**Band gap and lattice parameter b for a set of crystals of space group Ibam**

This section reports the band gap and lattice parameter b of 7 crystals of space group Ibam. The values were computed at the rVV10 level using the unnamed code. The mean atomic mass is determined by the formula and does not depend on the calculations.

```
crystal,band gap (eV),b (Å),mean atomic mass (u)
SiTe2,0.00,9.561,94.4
GeTe,0.00,13.341,100.1
GeS,0.00,11.364,52.3
GeS2,1.45,9.001,45.6
SnS2,1.58,8.849,60.9
SiS2,2.45,9.524,30.7
BeCl2,6.20,9.636,26.6
```

In the sequence SiS2 2.45 eV, GeS2 1.45 eV, SnS2 1.58 eV, the band gap does not change monotonically. Crystals with a larger band gap tend to have a lower mean atomic mass.

SnS2 and GeS run against this tendency. SnS2 has the larger band gap (1.58 eV against 0.00 eV), yet its mean atomic mass is higher (60.9 u against 52.3 u). A mean band gap of 0.48 eV is found for the 3 crystals that contain germanium. The rest of the table gives a mean of 2.56 eV.